Calculations with AM05 in SIESTA gave mean nearest-neighbour distance and density for 8 crystals of space group Imm2 that contain arsenic. The results are listed below. Unlike the other values, the mean atomic mass is fixed by the formula. Whether all these crystals can be made is not shown by this kind of calculation. Some are known only on paper.

| crystal | mean nearest-neighbour distance (Å) | mean atomic mass (u) | density (g/cm³) |
|---|---|---|---|
| Al3SbAs2 | 2.502 | 59 | 3.88 |
| Ga3SbAs2 | 2.498 | 80 | 5.31 |
| AlIn2As3 | 2.527 | 80 | 5.00 |
| Ga4InAs5 | 2.490 | 77 | 5.23 |
| Ga2InAs3 | 2.495 | 80 | 5.33 |
| AlIn2SbAs2 | 2.617 | 88 | 5.05 |
| In3SbAsP | 2.660 | 95 | 5.29 |
| Cs3Rb2Ca2As3 | 3.425 | 87 | 3.83 |

Crystals with a larger mean nearest-neighbour distance mostly have a higher mean atomic mass as well. Al3SbAs2 and Ga2InAs3 break the trend. The mean nearest-neighbour distance is larger for Al3SbAs2 (2.502 Å) than for Ga2InAs3 (2.495 Å). The mean atomic mass is lower for Al3SbAs2 (59 u) than for Ga2InAs3 (80 u). The mean nearest-neighbour distance is largest for Cs3Rb2Ca2As3 (3.425 Å) and smallest for Ga4InAs5 (2.490 Å).